Each row gives the maximum gap near the Fermi level, distance to the site's neighbours and change in volume per atom of one of 10 point defects in crystals that contain zinc, as calculated with PBEsol in the unnamed code.

| crystal | crystal structure | defect | max. gap near the Fermi level (eV) | mean distance to neighbours (Å) | change in volume (%) |
|---|---|---|---|---|---|
| MgZnSi2O6 | R3 | 7.14% V | 2.371 | 1.91 | 0.88 |
| ZnCN2 | I-42d | Ga-doped, cell of 48 atoms | 2.272 | 2.08 | -0.29 |
| ZnMoO4 | P2/c | P-doped, cell of 48 atoms | 0.952 | 2.13 | 2.67 |
| Mg2ZnO3 | P-3m1 | Sb-doped, cell of 36 atoms | 1.451 | 2.29 | 5.57 |
| ZnO | wurtzite | 12.5% Te | 0.781 | 2.30 | 6.67 |
| ZnCu2GeS4 | I-42m | 5% Cl | 0.337 | 2.50 | 1.32 |
| Zn5HgSeS5 | P3m1 | Te-doped, cell of 48 atoms | 0.950 | 2.55 | 1.69 |
| Zn3P2 | P4_2/nmc | Cd-doped, cell of 40 atoms | 0.240 | 2.58 | 1.28 |
| ZnTe | zinc blende | Cl-doped, cell of 32 atoms | 1.039 | 2.62 | -0.12 |
| Zn3Cd3TeSe5 | P3m1 | Cl-doped, cell of 36 atoms | 0.303 | 2.78 | 1.84 |

Of all entries, Cl-doped Zn3Cd3TeSe5 has the largest distance to the site's neighbours, at 2.78 Å, and MgZnSi2O6 with 7.14% V the smallest, at 1.91 Å. Where the maximum gap near the Fermi level is larger, the distance to the site's neighbours is mostly smaller. Compare Cl-doped ZnTe with ZnO with 12.5% Te: maximum gap near the Fermi level 1.039 eV against 0.781 eV, distance to the site's neighbours 2.62 Å against 2.30 Å. The maximum gap near the Fermi level of Cl-doped ZnTe is larger, yet its distance to the site's neighbours is larger. For the 4 crystals that contain oxygen, the mean distance to the site's neighbours is 2.16 Å, against 2.52 Å for the others.